Below are 16 crystals of four elements. For each, the elastic constant C33, Poisson's ratio and shear modulus were calculated. The calculations used MACE-MPA-0 in MACE 0.3.16.

```
crystal             C33 (GPa)  Poisson's ratio  shear modulus (GPa)
SrMgCuBi2 (P3m1)           56           0.4253                    6
HfNbMo2N4 (P4/mmm)        557           0.4250                   51
TaNb4CN4 (P3m1)           661           0.3278                  139
ZrHfNbN3 (I4mm)           453           0.3203                  114
Hf2Ti3CrN6 (P-6)          472           0.3189                   88
Zr2AuRhSn2 (R3m)          194           0.3183                   48
MnZnAlCu (P4mm)           135           0.3118                   52
GaIn2SbAs2 (I-4m2)         67           0.3112                   21
Li2Ga2CdSn (R3m)           62           0.2904                   17
ScGaInSb3 (I4mm)           86           0.2879                   22
ScAlGaN3 (P3m1)           467           0.2846                  113
Co3Ni3CuPt (P-4m2)        297           0.2822                  103
Si5GeSnC5 (P3m1)          258           0.2779                   75
Sc2GaIn2N5 (R3m)          337           0.2713                   94
Al8C4S3O (R3m)            119           0.2659                   49
ZnAlGaSe4 (I-4)            63           0.2574                   24
```

The elastic constant C33 tends to follow the shear modulus. It is mostly higher where the shear modulus is higher. Co3Ni3CuPt and HfNbMo2N4 break the tendency. With 103 GPa, the shear modulus of Co3Ni3CuPt is higher than the 51 GPa of HfNbMo2N4. Its elastic constant C33, 297 GPa, is lower than the 557 GPa of HfNbMo2N4. Compare HfNbMo2N4 and MnZnAlCu. Their shear modulus is close, at 51 GPa and 52 GPa. Their elastic constant C33 is far apart, at 557 GPa and 135 GPa.

The calculations cover crystals that may not all be makeable. Some exist only on paper.